# Crystals that contain magnesium with their computed mean nearest-neighbour distance, band gap and density

For 13 crystals that contain magnesium, the table gives the mean nearest-neighbour distance, band gap and density. These are calculated values, obtained with LDA in VASP 6.6.1.

| crystal | structure | mean nearest-neighbour distance (Å) | band gap (eV) | density (g/cm³) |
|---|---|---|---|---|
| Mg3Ag5 | C222 | 2.7745 | 0.00 | 7.638 |
| Mg3CuAg4 | C222 | 2.7102 | 0.00 | 7.380 |
| Ca2Mg4Te3S3 | C2/m | 2.6854 | 1.34 | 3.974 |
| MgZn2Te3 | Imm2 | 2.6270 | 1.55 | 5.160 |
| Mg4Se3S | R3m | 2.4971 | 2.57 | 3.102 |
| Mg3TeS2 | P3m1 | 2.4757 | 1.20 | 2.919 |
| MgZn3O4 | Pm-3m | 2.1050 | 1.34 | 6.330 |
| Mg2HfTiO6 | Fm-3m | 2.0754 | 1.21 | 5.231 |
| MgTiO3 | Pnma | 1.9532 | 2.39 | 4.180 |
| Mg2Zn3O5 | Cm | 1.9481 | 1.62 | 4.709 |
| MgZnO2 | Cm | 1.9479 | 2.01 | 4.408 |
| Mg2SiGeO6 | R3 | 1.8401 | 4.94 | 4.501 |
| MgZnC2N4 | P2/m | 1.4561 | 1.82 | 3.429 |

Of all entries, Mg3Ag5 has the largest mean nearest-neighbour distance (2.7745 Å) and MgZnC2N4 has the smallest mean nearest-neighbour distance (1.4561 Å). As a rough rule in this set, the larger the band gap, the smaller the mean nearest-neighbour distance, with some pairs breaking the pattern. Mg4Se3S runs against this trend. Its band gap is larger than that of Mg2Zn3O5 (2.57 eV against 1.62 eV), yet its mean nearest-neighbour distance is larger (2.4971 Å against 1.9481 Å).

Expect measured band gaps to be somewhat larger, since LDA usually gives smaller ones.